# Crystals of two elements and their calculated minimum optical phonon frequency and maximum zone-centre phonon frequency without LO shift

Using UPET 0.3.1 at the PET-MAD-S 1.6 level, the minimum optical phonon frequency and maximum zone-centre phonon frequency without LO shift were computed for 9 crystals of two elements, and the table below reports them.

```
crystal  structure  min. optical phonon at Γ (cm⁻¹)  max. phonon at Γ, no LO shift (cm⁻¹)
SiGe2        I-4m2                             85.5                                 398.4
NbSi2       I4/mmm                            272.0                                 338.7
TiMo3         Cmmm                            109.4                                 237.5
Au4C3         R-3m                           -219.3                                 493.1
Si5C         I-4m2                            149.8                                 622.3
IrW         P4/mmm                            123.5                                 152.3
NbZn        P4/mmm                            168.7                                 242.5
TiGa3       I4/mmm                             87.9                                 265.5
Li3Cd        Fm-3m                            183.9                                 347.9
```

The minimum optical phonon frequency gives little indication of the maximum zone-centre phonon frequency without LO shift here, since the two do not follow each other in any clear way. Looking at the minimum optical phonon frequency column, NbSi2 stands at the top with 272.0 cm⁻¹, whereas Au4C3, at -219.3 cm⁻¹, has the lowest minimum optical phonon frequency of the table. The workflow reports imaginary phonon frequencies as negative numbers, so any negative entry in the table indicates that the structure is unstable in this form.